**Point defects in crystals that contain tellurium compared by change in volume per atom, distance to the site's neighbours and maximum gap near the Fermi level**

For 10 point defects in crystals that contain tellurium, the change in volume per atom, distance to the site's neighbours and maximum gap near the Fermi level given here were computed with LDA, using SIESTA.

```
crystal    crystal structure                      defect  change in volume (%)  mean distance to neighbours (Å)  max. gap near the Fermi level (eV)
Mg4TeSe3               P-43m  Sb-doped, cell of 32 atoms                  1.54                           2.7683                                1.31
ZnTe                wurtzite  Si-doped, cell of 36 atoms                 -1.68                           2.3642                                1.22
ZnCdTe2                P-4m2                    12.5% Bi                  2.58                           3.0240                                0.96
ZnGaInTe4                I-4  Ag-doped, cell of 35 atoms                 -0.29                           2.7322                                0.86
Ge2Sb2Te5              P-3m1                      20% Cl                 -2.60                           2.9047                                0.51
Zn3TeSeS                P3m1   I-doped, cell of 24 atoms                  4.16                           2.7849                                0.37
WMoTeSe3                P3m1  Cr-doped, cell of 24 atoms                 -0.92                           2.4656                                0.36
HgCdTe2                  R3m  Li-doped, cell of 28 atoms                 -1.91                           2.6582                                0.35
BiSbTeSe2                R3m                    14.3% As                 -1.47                           2.9944                                0.23
GeSb2Te4                 R3m  Se-doped, cell of 28 atoms                 -0.90                           2.8310                                0.20
```

Across these crystals, knowing the change in volume per atom says little about the distance to the site's neighbours.